The table below gives the surface energy and mean nearest-neighbour distance of 16 films with (11-20) faces, as calculated with PET-MAD-S 1.6 in UPET.

\begin{tabular}{lrrrr}
\hline
crystal & crystal structure & film & surface energy (J/m²) & mean nearest-neighbour distance (Å) \\
\hline
HfTa(11-20) & R-3m & 9.1 Å & 2.2 & 2.8769 \\
Y2PdPtBi2(11-20) & R3m & 9.4 Å & 1.1 & 2.7991 \\
PdBi(11-20) & NiAs type & 8.5 Å & 0.8 & 2.7678 \\
Pb3SeS2(11-20) & P-3m1 & 8.6 Å & 0.3 & 2.7555 \\
AuPdSn2(11-20) & P-3m1 & 6.2 Å & 0.9 & 2.7083 \\
GaIn2SbP2(11-20) & P3m1 & 6.4 Å & 0.5 & 2.5076 \\
CaMgS2(11-20) & R-3m & 3.8 Å & 0.8 & 2.4623 \\
AlInSbP(11-20) & P3m1 & 4.2 Å & 0.5 & 2.4311 \\
Al2AsP(11-20) & P3m1 & 9.8 Å & 0.8 & 2.3651 \\
LiCl(11-20) & wurtzite & 11.8 Å & 0.2 & 2.3228 \\
Zn3Hg2SeS4(11-20) & R3m & 4.0 Å & 0.3 & 2.3190 \\
BeSnAs2(11-20) & R3m & 3.9 Å & 0.6 & 2.2989 \\
ZnS(11-20) & R3m & 7.7 Å & 0.5 & 2.2674 \\
Si2GeC(11-20) & R3m & 8.8 Å & 1.2 & 2.0005 \\
ZrSiC2(11-20) & R3m & 4.9 Å & 1.5 & 1.9198 \\
SiC2(11-20) & P-3m1 & 7.3 Å & 1.9 & 1.5883 \\
\hline
\end{tabular}

The largest mean nearest-neighbour distance in the table is found for HfTa(11-20) (2.8769 Å), and the smallest for SiC2(11-20) (1.5883 Å). No clear relation between the surface energy and the mean nearest-neighbour distance can be seen in this table.